The table below lists formation energy, maximum zone-centre phonon frequency without LO shift and volume per atom for 12 crystals of space group Cmcm. These are calculated values, obtained with PET-MAD-S 1.6 using UPET.

```
crystal   formation energy (eV/atom)  max. phonon at Γ, no LO shift (cm⁻¹)  volume per atom (Å³)
Nb2MoN3                       −0.983                                 637.6                10.495
Ti3Ru                         −0.417                                 294.3                15.705
CsCuCl2                       −1.428                                 262.5                26.920
Al2In                          0.133                                 280.1                19.974
InPbI3                        −0.815                                 103.8                41.616
Au2PbSb2                       0.199                                 216.6                30.638
InPb2N                         0.377                                 304.2                23.505
GaIn2P3                       −0.097                                 344.9                23.099
NbCu                           0.066                                 261.4                14.825
LiMgF3                        −3.515                                 539.4                 9.703
BaAsF                         −2.624                                 242.3                23.908
MgAg                          −0.154                                 218.4                18.828
```

Of all the entries, InPbI3 comes out with the largest volume per atom (41.616 Å³) and LiMgF3 with the smallest (9.703 Å³). The maximum zone-centre phonon frequency without LO shift and the volume per atom broadly run in opposite directions here. A higher maximum zone-centre phonon frequency without LO shift usually means a smaller volume per atom, though not in every case.

The trend does not hold everywhere. InPb2N has a higher maximum zone-centre phonon frequency without LO shift than NbCu (304.2 cm⁻¹ vs. 261.4 cm⁻¹), and still its volume per atom (23.505 Å³) is larger than that of NbCu (14.825 Å³). Among the crystals, 3 contain lead. Their average volume per atom is 31.920 Å³, against 18.162 Å³ for the rest of the table.